This entry records the effective hole mass and effective electron mass of 16 crystals that contain germanium. The values came from vdW-DF-C09 calculations run in SIESTA.

| crystal | structure | hole mass (mₑ) | electron mass (mₑ) |
|---|---|---|---|
| Zn2GeO4 | spinel | 1.2 | 0.22 |
| GeSnS2 | Cc | 0.3 | 0.21 |
| Ge2N2O | Cmc2_1 | 1.5 | 0.32 |
| Ge3Pb5O8 | Imm2 | 3.4 | 0.30 |
| Mg2GeO4 | spinel | 0.9 | 0.30 |
| CaGe4S5 | I4/mmm | 0.1 | 0.11 |
| Hf2SiGeO8 | C2/m | 1.7 | 0.38 |
| Ge2SnO6 | C2/c | 2.6 | 0.30 |
| MgGeN2 | R-3m | 0.7 | 0.38 |
| Sr4Ca4Ge3Sn | Pm | 0.4 | 0.19 |
| MgZn3Ge2O8 | R-3m | 1.2 | 0.24 |
| Ge4Se3S | Pm | 0.4 | 0.20 |
| Si3GeO8 | C2/m | 1.2 | 0.45 |
| SiGe4SnN8 | R3m | 0.7 | 0.26 |
| GeSnS2 | P1 | 0.3 | 0.21 |
| Zr2SiGeO8 | C2/m | 1.7 | 0.40 |

Si3GeO8 came out with the largest effective electron mass (0.45 mₑ), while CaGe4S5 had the smallest effective electron mass (0.11 mₑ). In most cases, a crystal with a larger effective hole mass also showed a larger effective electron mass. Ge3Pb5O8 and Si3GeO8 were one exception. Although Ge3Pb5O8 had the larger effective hole mass (3.4 mₑ, against 1.2 mₑ for Si3GeO8), its effective electron mass of 0.30 mₑ was smaller than the 0.45 mₑ of Si3GeO8. The 4 crystals that contain sulfur had a mean effective electron mass of 0.18 mₑ. The others had a mean of 0.31 mₑ.